# Point defects in crystals that contain sulfur: change in volume per atom and distance to the site's neighbours

We calculated the change in volume per atom and distance to the site's neighbours of 13 point defects in crystals that contain sulfur with Stillinger-Weber. The runs were done in LAMMPS. The table shows the results.

| crystal | crystal structure | defect | change in volume (%) | mean distance to neighbours (Å) |
|---|---|---|---|---|
| Cd5Se2S3 | R3m | Te-doped, cell of 30 atoms | 1.445 | 2.722 |
| Cd3SeS2 | Cm | Te-doped, cell of 36 atoms | 1.207 | 2.717 |
| Zn2Cd2SeS3 | P3m1 | Hg-doped, cell of 32 atoms | 1.649 | 2.535 |
| Zn2SeS | R3m | Cd-doped, cell of 28 atoms | 1.401 | 2.529 |
| Zn2HgS3 | P3m1 | Se-doped, cell of 36 atoms | 0.741 | 2.519 |
| ZnHgS2 | P6_3mc | Se-doped, cell of 32 atoms | 0.969 | 2.504 |
| CdZnS2 | P3m1 | Hg-doped, cell of 32 atoms | 0.098 | 2.499 |
| Hg3TeS2 | P3m1 | Zn-doped, cell of 24 atoms | -1.836 | 2.491 |
| ZnS | zinc blende | Cd-doped, cell of 32 atoms | 1.728 | 2.486 |
| Cd2SeS | P3m1 | Zn-doped, cell of 32 atoms | -1.222 | 2.463 |
| Cd3HgS4 | P-43m | Zn-doped, cell of 32 atoms | -1.418 | 2.399 |
| CdHgS2 | P-4m2 | Zn-doped, cell of 32 atoms | -1.304 | 2.389 |
| Cd2HgS3 | P3m1 | Zn-doped, cell of 36 atoms | -1.282 | 2.388 |

The distance to the site's neighbours ranges from 2.388 Å for Zn-doped Cd2HgS3 to 2.722 Å for Te-doped Cd5Se2S3. The distance to the site's neighbours and the change in volume per atom tend to rise together. A larger distance to the site's neighbours mostly goes with a larger change in volume per atom. One exception is Te-doped Cd3SeS2. It has a larger distance to the site's neighbours than Cd-doped ZnS (2.717 Å against 2.486 Å), but a smaller change in volume per atom (1.207 % against 1.728 %). Zn-doped Hg3TeS2 and Zn-doped Cd2HgS3 are another exception. Zn-doped Hg3TeS2 has the larger distance to the site's neighbours (2.491 Å against 2.388 Å), but its change in volume per atom is smaller: -1.836 % against -1.282 %. The mean distance to the site's neighbours is 2.593 Å for the crystals that contain selenium. There are 5 of them. The mean for all other crystals is 2.459 Å.